Listed below are 12 crystals that contain selenium with their formation energy, Poisson's ratio, elastic constant C12 and transverse speed of sound, as computed with PET-OMat-S in UPET 0.3.1.

| crystal | formation energy (eV/atom) | Poisson's ratio | C12 (GPa) | transverse speed of sound (km/s) |
|---|---|---|---|---|
| Zn2TeSe (R3m) | −0.5678 | 0.2912 | 31.47 | 2.1 |
| Cd2HgSe2S (I-4m2) | −0.4792 | 0.3475 | 25.54 | 1.6 |
| CaMgGeSe3 (P-6) | −0.8902 | 0.3341 | 46.06 | 2.0 |
| Zn2Cd3SeS4 (R3m) | −0.6628 | 0.3304 | 38.09 | 2.1 |
| Cd6TeSeS4 (P3m1) | −0.5887 | 0.3516 | 38.40 | 1.8 |
| CaMnSeS (R3m) | −1.2324 | 0.2963 | 45.95 | 2.7 |
| RbBiSe2 (R-3m) | −0.7749 | 0.2561 | 14.79 | 1.8 |
| MgCu4SeS4 (R3m) | −0.3820 | 0.4124 | 63.48 | 1.8 |
| CdSe (zinc blende) | −0.6246 | 0.3434 | 38.42 | 1.7 |
| Zn2HgTe2Se (P3m1) | −0.3895 | 0.3864 | 28.92 | 1.3 |
| Na6SeS2 (I4/mmm) | −1.0755 | 0.2479 | 14.43 | 2.6 |
| Ag2PSe (R-3m) | 0.2094 | 0.4088 | 70.08 | 1.6 |

The formation energy ranges from −1.2324 eV/atom for CaMnSeS to 0.2094 eV/atom for Ag2PSe. Where the Poisson's ratio is higher, the formation energy is mostly higher too.

Contrary to this tendency, the formation energy of CaMgGeSe3 (−0.8902 eV/atom) is lower than that of Zn2TeSe (−0.5678 eV/atom), even though the Poisson's ratio of CaMgGeSe3 (0.3341) is higher than that of Zn2TeSe (0.2912). The Poisson's ratio of MgCu4SeS4 (0.4124) is close to that of Ag2PSe (0.4088). Their formation energy, however, differs clearly, at −0.3820 eV/atom and 0.2094 eV/atom.